### Mean nearest-neighbour distance and surface energy of films that contain calcium

For 10 films that contain calcium, the mean nearest-neighbour distance and surface energy were calculated with MACE-MPA-0. The program used was MACE 0.3.16. The table below shows the results.

| crystal | crystal structure | film | mean nearest-neighbour distance (Å) | surface energy (J/m²) |
|---|---|---|---|---|
| CaEu(11-20) | WC type | 9.7 Å | 3.91 | 0.435 |
| BaCaZr2O6(100) | Imm2 | 5.8 Å | 2.10 | 0.834 |
| CaLi2(100) | I4/mmm | 5.7 Å | 3.10 | 0.443 |
| CaBi2(001) | Cmcm | 6.8 Å | 3.24 | 0.496 |
| Ca2BrN(11-20) | R-3m | 5.5 Å | 2.49 | 0.826 |
| CaNi2Si2(100) | I4/mmm | 3.9 Å | 2.39 | 1.240 |
| Ca2N(11-20) | R-3m | 3.6 Å | 2.21 | 0.529 |
| CaYAgGe(100) | C2/m | 5.5 Å | 2.88 | 0.575 |
| CaSi2(11-20) | CdI2 type | 7.8 Å | 2.60 | 0.782 |
| BaCaGa4P4(11-20) | P-3m1 | 5.9 Å | 2.48 | 0.668 |

The mean nearest-neighbour distance is largest for CaEu(11-20), at 3.91 Å, and smallest for BaCaZr2O6(100), at 2.10 Å. Crystals with a larger mean nearest-neighbour distance mostly have a lower surface energy. This is a tendency, not a strict rule. Compare Ca2BrN(11-20) and Ca2N(11-20). Ca2BrN(11-20) has the larger mean nearest-neighbour distance, 2.49 Å against 2.21 Å. Its surface energy, however, is higher: 0.826 J/m² against 0.529 J/m².